Each of the 9 films that contain silicon below appears with its work function, surface energy and density of states near the Fermi level. The values come from calculations with PBE in VASP.

| crystal | crystal structure | film | work function (eV) | surface energy (J/m²) | DOS within 0.2 eV of the Fermi level (states/eV per atom) |
|---|---|---|---|---|---|
| MoSi(001) | P2_13 | 9.8 Å | 4.12 | 2.18 | 0.723 |
| RhSi(001) | P2_1/c | 7.7 Å | 4.61 | 1.48 | 0.397 |
| CoNiSi(110) | half-Heusler | 7.6 Å | 4.53 | 1.34 | 1.051 |
| Ni2HgSi(110) | P4/mmm | 8.1 Å | 4.60 | 0.89 | 0.430 |
| NbV2Si6(001) | C222 | 19.4 Å | 4.24 | 2.20 | 0.607 |
| TiPtSi2(010) | Pmc2_1 | 9.4 Å | 4.76 | 1.26 | 0.572 |
| WSiGe(010) | Cmmm | 12.1 Å | 4.34 | 1.72 | 0.483 |
| ZrSi(100) | Pnma | 7.0 Å | 2.73 | 2.30 | 0.573 |
| PdPtSi2(100) | Pmn2_1 | 3.6 Å | 4.93 | 1.13 | 0.630 |

PdPtSi2(100) has the largest work function in the table, 4.93 eV, and ZrSi(100) the smallest, 2.73 eV. Crystals with a larger work function tend to have a lower surface energy. Compare TiPtSi2(010) with Ni2HgSi(110): the work function of TiPtSi2(010), 4.76 eV, exceeds that of Ni2HgSi(110), 4.60 eV, yet the surface energy of TiPtSi2(010), 1.26 J/m², is higher than the 0.89 J/m² of Ni2HgSi(110). For RhSi(001) the work function is 4.61 eV and for Ni2HgSi(110) it is 4.60 eV, almost the same, but the surface energy reaches 1.48 J/m² and 0.89 J/m² respectively.